# The volume per atom and density of crystals that contain germanium from calculation

We calculated the volume per atom and density of 14 crystals that contain germanium with PBE in VASP. The table collects the results. Unlike the other columns, the mean atomic mass follows directly from the formula.

| crystal | volume per atom (Å³) | density (g/cm³) | mean atomic mass (u) |
|---|---|---|---|
| GeSb2Te4 (Cm) | 32.3 | 6.07 | 118.1 |
| PtGe3 (P4_2/nmc) | 18.4 | 9.33 | 103.2 |
| SrPt4Ge12 (Im-3) | 19.8 | 8.57 | 102.3 |
| GeI (P4/mmm) | 26.9 | 6.15 | 99.8 |
| Hf2Ti2Ge3 (R-3m) | 18.5 | 8.60 | 95.8 |
| PdGe3 (P-62m) | 18.6 | 7.24 | 81.1 |
| RbGe4 (Cmmm) | 28.2 | 4.43 | 75.2 |
| RuSiGe3 (P-6c2) | 17.5 | 6.58 | 69.4 |
| SiGe4 (P-6m2) | 18.5 | 5.73 | 63.7 |
| Ge2S (Pnnm) | 20.0 | 4.92 | 59.1 |
| CsLiGe2S4 (P4/mmm) | 25.6 | 3.35 | 51.7 |
| Ga2Ge2O3 (I2_13) | 22.7 | 3.48 | 47.5 |
| Si3Ge (P6/mmm) | 16.1 | 4.04 | 39.2 |
| SiGeO4 (Cmmm) | 8.8 | 5.15 | 27.5 |

As a tendency, a higher density is found together with a higher mean atomic mass. GeSb2Te4 runs against this tendency: its mean atomic mass is higher than that of Hf2Ti2Ge3 (118.1 u vs. 95.8 u), but its density is lower (6.07 g/cm³ vs. 8.60 g/cm³). Since density is mean atomic mass over volume per atom, the larger volume per atom of GeSb2Te4 (32.3 Å³, compared with 18.5 Å³ for Hf2Ti2Ge3) outweighs its heavier atoms and makes it less dense. In the table, the highest density belongs to PtGe3 (9.33 g/cm³) and the lowest density to CsLiGe2S4 (3.35 g/cm³).